The table lists the maximum atomic spin moments of 9 crystals that contain vanadium, calculated with r2SCAN in VASP. The crystal structures were relaxed with PBE+U beforehand. The mean atomic mass is derived from the formula alone.

\begin{tabular}{lrr}
\hline
crystal & mean atomic mass (u) & max. spin moment of an atom (μB) \\
\hline
V4Pb2O9F2 (C2/m) & 47.1 & 1.0 \\
ZrVO4 (Pnna) & 34.4 & 1.0 \\
Na2VGeO5 (P4/nmm) & 27.7 & 1.0 \\
KVAgO3 (Cmcm) & 41.0 & 1.0 \\
LiV2P2O8 (P2\_1) & 23.0 & 2.5 \\
Na2V2CoO7 (P-42\_1m) & 26.6 & 2.6 \\
Sr5VCr4O14 (P-3m1) & 38.4 & 2.7 \\
V2FeO5 (Cmcm) & 29.7 & 3.7 \\
Nb2VFeO8 (Imm2) & 35.0 & 4.1 \\
\hline
\end{tabular}

With almost equal mean atomic mass, 34.4 u for ZrVO4 and 35.0 u for Nb2VFeO8, the two differ clearly in maximum atomic spin moment: 1.0 μB against 4.1 μB. No clear link between the mean atomic mass and the maximum atomic spin moment appears in these data.

Whether each of these crystals can be made is not settled by such calculations. Some of them exist only on paper.